Calculated lattice parameter a, maximum atomic spin moment and formation energy for crystals of space group Fm-3m that contain boron

The values in the table were obtained from PBE calculations in VASP and cover the lattice parameter a, maximum atomic spin moment and formation energy of 10 crystals of space group Fm-3m that contain boron. No calculation was needed for the mean atomic mass, which followed from the formula.

```
crystal,a (Å),max. spin moment of an atom (μB),mean atomic mass (u),formation energy (eV/atom)
Sc2Ni21B6,10.54,0.00,48,-0.378
Ga3Ni20B6,10.49,0.00,50,-0.326
Nb3Fe20B6,10.70,1.99,50,-0.264
Mn20Al3B6,10.60,1.24,43,-0.246
Co21Re2B6,10.42,1.71,58,-0.194
V3Cr12Ni8B6,10.64,0.01,45,-0.151
Fe20Sn3B6,10.83,2.23,53,-0.150
Mn21In2B6,10.71,2.20,50,-0.103
Cd2Co21B6,10.59,1.75,53,-0.085
Ca2Fe21B6,10.83,2.55,45,-0.075
```

The maximum atomic spin moment and the lattice parameter a mostly rose together: crystals with a larger maximum atomic spin moment generally showed a larger lattice parameter a. The tendency did not hold for Co21Re2B6 and Sc2Ni21B6. Although the maximum atomic spin moment of Co21Re2B6 was larger (1.71 μB, compared with 0.00 μB), its lattice parameter a came out smaller (10.42 Å, compared with 10.54 Å). A further deviation appeared when Cd2Co21B6 was compared with V3Cr12Ni8B6. The lattice parameter a of Cd2Co21B6 came out smaller (10.59 Å against 10.64 Å), although Cd2Co21B6 had the larger maximum atomic spin moment (1.75 μB against 0.01 μB). Splitting the table gave a mean lattice parameter a of 10.79 Å for the 3 crystals that contain iron and of 10.57 Å for the rest.